Crystals that contain molybdenum: net spin moments per atom

For 9 crystals that contain molybdenum, the net spin moments per atom were calculated with PBEsol, using SIESTA 5.4.2, and are listed in the table. The crystal structures had been relaxed with r2SCAN before these calculations. Unlike the other columns, the mean atomic mass is taken from the formula, not calculated.

| crystal | net moment per atom (μB) | mean atomic mass (u) |
|---|---|---|
| Ba2MnMoO6 (Fm-3m) | 0.48 | 52 |
| Ba2FeMoO6 (Fm-3m) | 0.40 | 52 |
| KIn2MoF6 (Fm-3m) | 0.30 | 48 |
| CsIn2MoF6 (Fm-3m) | 0.30 | 57 |
| RbIn2MoF6 (Fm-3m) | 0.30 | 53 |
| Ba2CoMoO6 (Fm-3m) | 0.30 | 53 |
| Co5RhMo2 (Amm2) | 0.23 | 74 |
| Co6WMo (P-6m2) | 0.16 | 79 |
| Ba2WMoO6 (Fm-3m) | 0.11 | 65 |

- Crystals with a higher mean atomic mass tend to have a smaller net spin moment per atom.
- The trend does not hold for Ba2MnMoO6 and KIn2MoF6. Although Ba2MnMoO6 has a higher mean atomic mass (52 u versus 48 u), its net spin moment per atom is larger, at 0.48 μB compared with 0.30 μB.
- The net spin moment per atom is largest for Ba2MnMoO6 and smallest for Ba2WMoO6, with values of 0.48 μB and 0.11 μB.